Computed maximum shift of a host atom and outward shift of the neighbours for oxygen vacancies

This table holds maximum shift of a host atom and outward shift of the neighbours for 20 oxygen vacancies, all calculated in SevenNet 0.13.0 at the SevenNet-l3i5 level.

```
crystal	crystal structure	defect	max. shift of a host atom (Å)	mean outward shift of neighbours (Å)
Ba2ScTaO6	P4/mmm	O vacancy (next to 2 Sc), cell of 29 atoms	0.3	0.144
Ti3PbO8	Cmmm	O vacancy (next to 1 O, 1 Pb and 2 Ti), cell of 23 atoms	0.8	-0.200
HfZnFe2O6	R3	O vacancy (site 2 of 2), cell of 39 atoms	0.2	0.130
AlGaIn2O6	P-6m2	O vacancy (next to 3 Ga), cell of 29 atoms	0.1	-0.124
BiSbO4	C2/c	O vacancy (3-fold site), cell of 35 atoms	0.5	0.165
Al2Ga2GeO8	C2/m	O vacancy (next to 1 Al and 2 Ga), cell of 38 atoms	0.3	-0.080
MgO	wurtzite	O vacancy, cell of 47 atoms	0.1	-0.004
K2ZrO3	Pnma	O vacancy (next to 2 Zr), cell of 23 atoms	0.3	0.076
NiP2O6	P-31m	O vacancy, cell of 26 atoms	0.2	0.182
MgZn3O4	Amm2	O vacancy (next to 1 Mg and 3 Zn), cell of 31 atoms	0.2	-0.170
WO3	P4/mmm	O vacancy (site 2 of 2), +2% biaxial strain in the (001) plane, cell of 31 atoms	0.2	0.087
Lu4NbAlO10	Cc	O vacancy (site 4 of 10), cell of 31 atoms	0.4	-0.053
NiO	R-3m	O vacancy, cell of 27 atoms	0.1	-0.031
ZrHfGe2O8	I-4	O vacancy (site 2 of 2), cell of 23 atoms	0.3	-0.312
ZrHf3O8	Amm2	O vacancy (site 6 of 6), cell of 23 atoms	0.1	-0.058
BaSrTi2O6	P4mm	O vacancy (site 4 of 4), cell of 29 atoms	0.2	0.247
HfTi3O8	Pm	O vacancy (site 2 of 8), cell of 23 atoms	0.2	0.073
ZrHfO4	Cmmm	O vacancy (next to 2 Hf and 1 Zr), cell of 23 atoms	0.1	0.037
AlGaO3	Cm	O vacancy (site 3 of 6), cell of 29 atoms	0.3	-0.130
MgCd2O3	P-3m1	O vacancy (next to 3 Cd and 3 Mg), cell of 23 atoms	0.2	-0.009
```

Within these crystals, outward shift of the neighbours says little about maximum shift of a host atom. The 3 crystals that contain gallium have a mean outward shift of the neighbours of −0.111 Å. The others average 0.018 Å.